The table below gives volume per atom, band gap and density for 8 crystals that contain sulfur, calculated with PBE using GPAW 26.7.0. Unlike the other columns, the mean atomic mass does not come from the calculations but from the formula of each crystal.

```
crystal,structure,volume per atom (Å³),mean atomic mass (u),band gap (eV),density (g/cm³)
ScZn2CuS4,I-42m,20.8,46,1.575,3.676
Cs5AgS3,P-62m,42.9,97,0.922,3.733
InTl2SbS4,I-42m,30.0,97,0.871,5.358
NbVS5,Pmn2_1,30.8,43,0.673,2.343
ZrHfTi2S8,Cmm2,21.6,52,0.151,3.990
NbV2MoS8,Pmmm,18.7,46,0.000,4.053
Ni2TeCS2,P2_1,15.8,54,0.000,5.624
AsS,rock salt,19.2,53,0.000,4.624
```

Cs5AgS3 has the largest volume per atom in the table, at 42.9 Å³. The smallest volume per atom belongs to Ni2TeCS2, at 15.8 Å³. Across the table, a larger band gap tends to go with a larger volume per atom. Compare ScZn2CuS4 with NbVS5. Although ScZn2CuS4 has the larger band gap (1.575 eV, against 0.673 eV), its volume per atom of 20.8 Å³ is smaller than the 30.8 Å³ of NbVS5. With PBE, the calculated volumes are usually slightly larger than measured values, and the densities correspondingly slightly too low. Not every crystal here is known to be makeable. These calculations cannot show that, and some of the entries exist only on paper.